Data brief on crystals that contain molybdenum: bulk modulus, Debye temperature and elastic constant C11

For 15 crystals that contain molybdenum, I give the bulk modulus, Debye temperature and elastic constant C11 below. These are calculated values, obtained with MACE-MPA-0 as implemented in MACE.

```
crystal     structure  bulk modulus (GPa)  elastic Debye temperature (K)  C11 (GPa)
CuPtRuMo9        P4mm              229.84                            236        260
VMoTe2          P-3m1               80.21                            257        113
YTaMo4          F-43m              170.60                            289        228
Ta5Mo3         P4/mmm              251.31                            290        417
Nb5Mo3         P4/mmm              216.99                            297        391
Hf3Al2MoN2       P3m1              153.03                            381        245
Ti3CoRuMo        P4mm              177.53                            390        304
ZrMoN2           R-3m              224.84                            443        323
RuMoSiC          P3m1              214.39                            467        343
ZrMoSi          P-62m              198.44                            473        331
VMoN2            R-3m              252.55                            542        409
W4MoN5          P-6m2              476.10                            579        760
MoTe2O9         P-3m1              159.32                            627        290
NbCrMo2N4       P-6m2              388.28                            714        626
TiVMo2N4         P3m1              369.19                            757        582
```

Crystals with a higher Debye temperature mostly have a higher elastic constant C11 as well, though not in every case. MoTe2O9 and Ta5Mo3 do not fit the tendency. With 627 K against 290 K, MoTe2O9 has the higher Debye temperature, while its elastic constant C11 of 290 GPa is lower than the 417 GPa of Ta5Mo3. The 6 crystals that contain nitrogen have a mean Debye temperature of 569 K. The others average 370 K.